### Calculated distance to the site's neighbours and change in volume per atom for point defects in crystals that contain zinc

The table below covers 12 point defects in crystals that contain zinc and gives the distance to the site's neighbours and change in volume per atom of each. PBE calculations in the unnamed code supply every value.

```
crystal,crystal structure,defect,mean distance to neighbours (Å),change in volume (%)
Zn5CdO6,P3m1,4.17% P,2.25,2.371
KZnF3,cubic perovskite,"Cu-doped, cell of 40 atoms",2.06,-0.265
MgZn4O5,R3m,25% Ga,1.99,2.680
MgZn2O3,Pmm2,"N-doped, cell of 48 atoms",2.02,0.362
ZnSnP2,P-4m2,"Si-doped, cell of 32 atoms",2.49,0.336
MgZnCd4Te6,Cm,"Sb-doped, cell of 36 atoms",3.10,1.270
ScZnSi,P-6m2,16.7% Ti,2.88,-2.350
Zn2Cd2Te3Se,R3m,"S-doped, cell of 32 atoms",2.61,-0.817
MgZn5O6,Cm,"Al-doped, cell of 36 atoms",1.81,-0.076
Zn2NiCu,Pmmm,"Fe-doped, −2.4% biaxial strain in the (010) plane, cell of 32 atoms",2.60,0.548
Cu2ZnSnSe4,I-42m,"Te-doped, cell of 40 atoms",2.65,1.101
Mg2Zn3O5,R3m,6.67% F,2.20,2.421
```

MgZn4O5 with 25% Ga has the largest change in volume per atom in the table, at 2.680 %, and ScZnSi with 16.7% Ti has the smallest, at −2.350 %. In these data, the distance to the site's neighbours does not follow the change in volume per atom in any clear way. The 5 crystals that contain oxygen have a mean change in volume per atom of 1.552 %. The others average −0.025 %.